# The ionisation energy, minimum direct gap and electron affinity of films with (11-20) faces, as calculated

The table lists ionisation energy, minimum direct gap and electron affinity for 11 films with (11-20) faces. I calculated every value with PBE+D3, running GPAW 26.7.0. Relaxation of the structures was done earlier, with PBE.

| crystal | crystal structure | film | ionisation energy (eV) | minimum direct gap (eV) | electron affinity (eV) |
|---|---|---|---|---|---|
| AlGaSbP(11-20) | R3m | 6.2 Å | 5.05 | 0.2 | 4.87 |
| AlH3(11-20) | R-3c | 9.0 Å | 6.60 | 2.3 | 4.63 |
| AlInSbP(11-20) | P3m1 | 6.4 Å | 4.80 | 0.7 | 4.45 |
| Hg2PBr(11-20) | R3m | 8.7 Å | 5.41 | 1.3 | 4.09 |
| InBSbP(11-20) | P3m1 | 7.9 Å | 4.72 | 1.0 | 3.92 |
| GaInAsP(11-20) | P3m1 | 8.3 Å | 5.28 | 1.4 | 3.89 |
| ZnCdTe2(11-20) | P3m1 | 9.0 Å | 5.39 | 1.8 | 3.62 |
| ZnS(11-20) | wurtzite | 7.7 Å | 6.28 | 2.7 | 3.60 |
| Cd2TeSe(11-20) | P3m1 | 4.5 Å | 5.72 | 2.1 | 3.59 |
| CdHgTeSe(11-20) | R3m | 4.6 Å | 5.30 | 1.8 | 3.54 |
| LiCuCl2(11-20) | P3m1 | 3.9 Å | 5.13 | 2.5 | 2.63 |

There is a tendency for a larger minimum direct gap to come with a higher ionisation energy. LiCuCl2(11-20) doesn't follow this. Its minimum direct gap is larger than that of Hg2PBr(11-20) (2.5 eV against 1.3 eV), yet its ionisation energy, 5.13 eV, is lower than the 5.41 eV of Hg2PBr(11-20). Comparing InBSbP(11-20) with AlGaSbP(11-20) also breaks the pattern. With 1.0 eV, InBSbP(11-20) has the larger minimum direct gap of the two (against 0.2 eV for AlGaSbP(11-20)), while its ionisation energy of 4.72 eV is lower than the 5.05 eV of AlGaSbP(11-20). The 3 crystals that contain antimony have a mean minimum direct gap of 0.6 eV, and the others one of 2.0 eV. The largest minimum direct gap belongs to ZnS(11-20) (2.7 eV), while AlGaSbP(11-20) has the smallest (0.2 eV).